Calculated density of states near the Fermi level and change in volume per atom, point defects in crystals that contain tantalum

Here we collect density of states near the Fermi level and change in volume per atom of 10 point defects in crystals that contain tantalum, each value calculated with r2SCAN using the unnamed code.

```
crystal   crystal structure                      defect  DOS within 0.4 eV of the Fermi level (states/eV per atom)  change in volume (%)
TaAlCo2             Heusler   V-doped, cell of 32 atoms                                                      0.229                  -1.2
TaCo3            Cu3Au type  Hf-doped, cell of 32 atoms                                                      0.835                   0.6
TaMoCN                 P3m1   W-doped, cell of 32 atoms                                                      0.310                  -0.4
TaC               rock salt  Na-doped, cell of 54 atoms                                                      0.264                   0.3
TaNb3PN3                 Pm   C-doped, cell of 32 atoms                                                      0.239                   0.3
TaPbS2             P6_3/mmc                      25% Ga                                                      0.319                  -2.3
Ta2WMoC4               Amm2   P-doped, cell of 24 atoms                                                      0.470                   3.3
TaNi5                 F-43m  Cu-doped, cell of 24 atoms                                                      0.744                   0.4
Ta2Ni3               P4/nmm  Hf-doped, cell of 40 atoms                                                      0.454                   0.5
ScTaC2                 R-3m   N-doped, cell of 28 atoms                                                      0.133                  -0.5
```

The table shows the change in volume per atom mostly following the density of states near the Fermi level: higher density of states near the Fermi level, larger change in volume per atom. Not every pair follows the pattern. For TaPbS2 with 25% Ga and C-doped TaNb3PN3, the densities of states near the Fermi level are 0.319 states/eV per atom and 0.239 states/eV per atom, so TaPbS2 with 25% Ga has the higher density of states near the Fermi level, yet the changes in volume per atom are -2.3 % and 0.3 %, and the change in volume per atom of TaPbS2 with 25% Ga is the smaller one.